The table below gives the density of states near the Fermi level and work function of 12 films that contain silicon, calculated with PBEsol in VASP. The geometries were taken from an earlier relaxation with PBE.

| crystal | crystal structure | film | DOS within 0.2 eV of the Fermi level (states/eV per atom) | work function (eV) |
|---|---|---|---|---|
| LiYAlSi2(100) | Imm2 | 4.0 Å | 0.56 | 3.4 |
| SiSn(100) | Pmma | 8.6 Å, H-capped | 0.05 | 4.1 |
| TiSi(001) | Pnma | 5.0 Å | 1.27 | 4.4 |
| WMo3Si8(010) | Immm | 7.9 Å | 0.50 | 4.5 |
| ScNi2Si2(100) | I4/mmm | 7.6 Å | 0.72 | 4.5 |
| Si6SnC(11-20) | R3m | 7.5 Å | 0.20 | 4.6 |
| SiGeC(11-20) | P3m1 | 6.7 Å | 0.27 | 4.6 |
| HfCoNiSi2(100) | I-4m2 | 5.6 Å | 0.96 | 4.7 |
| NiSi2(110) | fluorite | 7.7 Å | 0.27 | 4.7 |
| W2Si3Ge(010) | Amm2 | 4.6 Å | 0.80 | 4.7 |
| NiPdSi(110) | half-Heusler | 7.8 Å | 0.62 | 4.9 |
| Ni2Si(110) | antifluorite | 13.2 Å | 0.58 | 4.9 |

Judged from this table, work function and density of states near the Fermi level are not related in any obvious manner. At 1.27 states/eV per atom, the density of states near the Fermi level of TiSi(001) is the highest in the table. The density of states near the Fermi level of SiSn(100), at 0.05 states/eV per atom, is the lowest.